**Films with (001) faces: calculated density of states near the Fermi level and mean nearest-neighbour distance**

We report the density of states near the Fermi level and mean nearest-neighbour distance of 9 films with (001) faces, calculated at the r2SCAN level with the unnamed plane-wave code.

| crystal | crystal structure | film | DOS within 0.2 eV of the Fermi level (states/eV per atom) | mean nearest-neighbour distance (Å) |
|---|---|---|---|---|
| TiC(001) | rock salt | 4.3 Å | 0.1 | 2.080 |
| Cu(001) | fcc | 8.9 Å | 0.3 | 2.493 |
| InAuSn(001) | C2/m | 17.4 Å | 0.4 | 2.824 |
| Sn4S5(001) | I4/m | 5.5 Å | 0.4 | 2.581 |
| TiN(001) | rock salt | 10.5 Å | 0.4 | 2.072 |
| Ir(001) | fcc | 15.3 Å | 1.0 | 2.679 |
| Zr2Ag(001) | – | 12 Å, Zr at the surface | 1.2 | 3.001 |
| Zr2Cu(001) | I4/mmm | 16.6 Å | 1.3 | 2.833 |
| Y(001) | fcc | 5.0 Å | 3.2 | 3.420 |

A higher density of states near the Fermi level is, for the most part, accompanied by a larger mean nearest-neighbour distance. Comparing TiN(001) with Cu(001) illustrates a departure from the trend. With a density of states near the Fermi level of 0.4 states/eV per atom against 0.3 states/eV per atom, TiN(001) might be expected to follow the pattern, yet its mean nearest-neighbour distance of 2.072 Å is smaller than the 2.493 Å found for Cu(001). The highest density of states near the Fermi level in the table belongs to Y(001) (3.2 states/eV per atom), and the lowest to TiC(001) (0.1 states/eV per atom).